### Point defects in crystals that contain palladium: defect formation energy and maximum shift of a host atom

Using PBE in Quantum ESPRESSO, the defect formation energy and maximum shift of a host atom were calculated for 9 point defects in crystals that contain palladium, and the results are tabulated below.

```
crystal     crystal structure                               defect  defect formation energy (eV)  max. shift of a host atom (Å)
YPdSb            half-Heusler    Pd interstitial, cell of 25 atoms                         0.423                           0.07
BaPdF4                 I4/mcm         Ba vacancy, cell of 23 atoms                         9.675                           0.37
MnPd                   P4/mmm         Mn vacancy, cell of 31 atoms                         1.023                           0.02
AuPd                     R-3m         Au vacancy, cell of 31 atoms                         1.020                           0.07
SrPd2             cubic Laves     N interstitial, cell of 25 atoms                         1.517                           0.31
Li4In2CdPd                R3m         Cd vacancy, cell of 31 atoms                         0.942                           0.18
PdSe2                    Pa-3  Se-on-Pd antisite, cell of 24 atoms                         1.230                           0.15
Pd                        fcc     H interstitial, cell of 28 atoms                        -0.120                           0.02
CdPd5As                P4/mmm    Cd interstitial, cell of 29 atoms                         0.759                           0.14
```

On the whole, the maximum shift of a host atom rises with the defect formation energy. Compare the Mn vacancy in MnPd with the Cd interstitial in CdPd5As: the defect formation energy is 1.023 eV against 0.759 eV, so higher for the Mn vacancy in MnPd, while the maximum shift of a host atom of the Mn vacancy in MnPd is smaller, 0.02 Å against 0.14 Å.